# Computed surface energy and ionisation energy for a set of films with (11-20) faces

Here you find 10 films with (11-20) faces with their surface energy and ionisation energy, each calculated with PBEsol in Quantum ESPRESSO.

```
crystal	crystal structure	film	surface energy (J/m²)	ionisation energy (eV)
NbSi2C3(11-20)	P3m1	6.3 Å	2.2	4.268
SrCa3O4(11-20)	R-3m	5.2 Å	1.6	3.199
GaSiO3(11-20)	P-31m	9.4 Å	1.2	7.400
BeSiP2(11-20)	R3m	10.8 Å	1.1	5.280
InAgO2(11-20)	R-3m	4.9 Å	1.0	5.139
AlP(11-20)	wurtzite	13.5 Å	0.9	5.734
LaAgO2(11-20)	R-3m	5.7 Å	0.8	3.856
In2CS(11-20)	P3m1	3.8 Å	0.7	5.168
GaIn3AsN3(11-20)	P3m1	7.1 Å	0.6	4.625
MgPbSeS(11-20)	R3m	4.0 Å	0.3	5.333
```

The surface energy goes up and down with no clear dependence on the ionisation energy. Averaged over the 3 crystals that contain silicon, the surface energy comes to 1.5 J/m². The other crystals give a mean of 0.8 J/m².